# Calculated formation energy and band gap for crystals of space group R-3m that contain oxygen

We have now calculated the formation energy and band gap for 7 crystals of space group R-3m that contain oxygen, using PBE in Quantum ESPRESSO, and the results are collected in the table. The mean atomic mass in the table follows from the formula alone, so no calculation was needed for it.

| crystal | mean atomic mass (u) | formation energy (eV/atom) | band gap (eV) |
|---|---|---|---|
| Li3NbGa3O8 | 30 | -1.93 | 0.00 |
| MgZn3O4 | 36 | -1.62 | 1.45 |
| Co2Cu3O5 | 39 | -0.45 | 0.00 |
| InCu3O2 | 56 | -0.44 | 0.00 |
| PbSb2O6 | 61 | -1.29 | 2.26 |
| InAg3O2 | 78 | -0.20 | 0.00 |
| InAu3O2 | 123 | -0.15 | 0.00 |

The formation energy is highest for InAu3O2 and lowest for Li3NbGa3O8, with values of -0.15 eV/atom and -1.93 eV/atom. Where the mean atomic mass is higher, the formation energy is usually higher too. The trend does not hold for PbSb2O6 compared with Co2Cu3O5. With 61 u against 39 u, PbSb2O6 has the higher mean atomic mass, but its formation energy of -1.29 eV/atom is lower than that of Co2Cu3O5, which is -0.45 eV/atom. The formation energy grows steadily along InCu3O2 -0.44 eV/atom, InAg3O2 -0.20 eV/atom, InAu3O2 -0.15 eV/atom, where only one element moves down its group.